### Calculated work function and density of states near the Fermi level: films with (010) faces

Calculations with LDA in SIESTA gave work function and density of states near the Fermi level for 13 films with (010) faces. The table collects the results. The crystal structures had been relaxed beforehand with PBE.

| crystal | crystal structure | film | work function (eV) | DOS within 0.2 eV of the Fermi level (states/eV per atom) |
|---|---|---|---|---|
| Hf2TiCN2(010) | Imm2 | 6.8 Å | 3.0 | 0.276 |
| LiZrNbCu(010) | Pmm2 | 10.9 Å | 3.7 | 0.912 |
| CsYAg8(010) | C2/m | 9.4 Å | 3.6 | 0.467 |
| VBiN2F2(010) | Cmmm | 3.8 Å | 5.3 | 0.710 |
| NiPtGe2(010) | P2_1/m | 7.3 Å | 4.8 | 0.518 |
| Zr2HfCN2(010) | Imm2 | 9.2 Å | 2.7 | 0.207 |
| CoCuSi2(010) | Pmc2_1 | 5.8 Å | 4.1 | 0.643 |
| TiSi(010) | Pnma | 9.1 Å | 3.9 | 0.595 |
| ZrHfTiN3(010) | Imm2 | 4.5 Å | 2.5 | 0.507 |
| ZrHfWN3(010) | Imm2 | 8.9 Å | 2.8 | 0.378 |
| TaMo(010) | Cmmm | 11.6 Å | 4.5 | 0.837 |
| HfTiSi2(010) | P2_1/m | 7.4 Å | 3.8 | 0.600 |
| ZrTiSi4(010) | Amm2 | 7.2 Å | 4.3 | 0.691 |

Where the density of states near the Fermi level is higher, the work function is usually larger too. The tendency fails for LiZrNbCu(010) and NiPtGe2(010). The density of states near the Fermi level is 0.912 states/eV per atom for LiZrNbCu(010) and 0.518 states/eV per atom for NiPtGe2(010). The work function is 3.7 eV for LiZrNbCu(010) and 4.8 eV for NiPtGe2(010), so that of LiZrNbCu(010) is smaller. The comparison of ZrHfTiN3(010) with Hf2TiCN2(010) gives one more exception. The density of states near the Fermi level is 0.507 states/eV per atom for ZrHfTiN3(010) and 0.276 states/eV per atom for Hf2TiCN2(010), so ZrHfTiN3(010) has the higher value. The work function is 2.5 eV for ZrHfTiN3(010) and 3.0 eV for Hf2TiCN2(010), which makes it smaller for ZrHfTiN3(010). The density of states near the Fermi level ranges from 0.207 states/eV per atom for Zr2HfCN2(010) to 0.912 states/eV per atom for LiZrNbCu(010). In the table, 5 crystals contain hafnium. Their mean density of states near the Fermi level is 0.394 states/eV per atom, against 0.672 states/eV per atom for the rest.